### A look at defect formation energy, outward shift of the neighbours and maximum shift of a host atom in indium vacancies in crystals that contain oxygen

None of the numbers below were measured. The defect formation energy, outward shift of the neighbours and maximum shift of a host atom of these 8 indium vacancies in crystals that contain oxygen were calculated with SevenNet-l3i5 in SevenNet.

| crystal | crystal structure | defect | defect formation energy (eV) | mean outward shift of neighbours (Å) | max. shift of a host atom (Å) |
|---|---|---|---|---|---|
| BaSrIn2O5 | Cc | In vacancy (4-fold site), cell of 35 atoms | 6.43 | 0.53 | 1.26 |
| LiInO | P4/mmm | In vacancy, cell of 23 atoms | 1.35 | 0.24 | 0.67 |
| MgAlInO4 | R3m | In vacancy, cell of 27 atoms | 8.00 | 0.22 | 0.35 |
| AlInCdO4 | R3m | In vacancy, cell of 27 atoms | 7.84 | 0.21 | 0.24 |
| ZnIn4CdO8 | F-43m | In vacancy, cell of 27 atoms | 8.03 | 0.20 | 0.27 |
| ScInO3 | R-3 | In vacancy, cell of 39 atoms | 7.06 | 0.18 | 0.19 |
| Sc2AlInO6 | R3 | In vacancy, cell of 39 atoms | 6.20 | 0.13 | 0.26 |
| Al2GaInO6 | R3 | In vacancy, cell of 39 atoms | 7.21 | 0.08 | 0.21 |

There is a clear tendency here for a larger maximum shift of a host atom to come with a larger outward shift of the neighbours. The trend does not hold for the In vacancy in ZnIn4CdO8 and the In vacancy in AlInCdO4. With 0.27 Å against 0.24 Å, the In vacancy in ZnIn4CdO8 is the one whose maximum shift of a host atom is larger, but its outward shift of the neighbours is smaller (0.20 Å against 0.21 Å). The defect energies are for neutral defects, with atoms exchanged with the pure elements.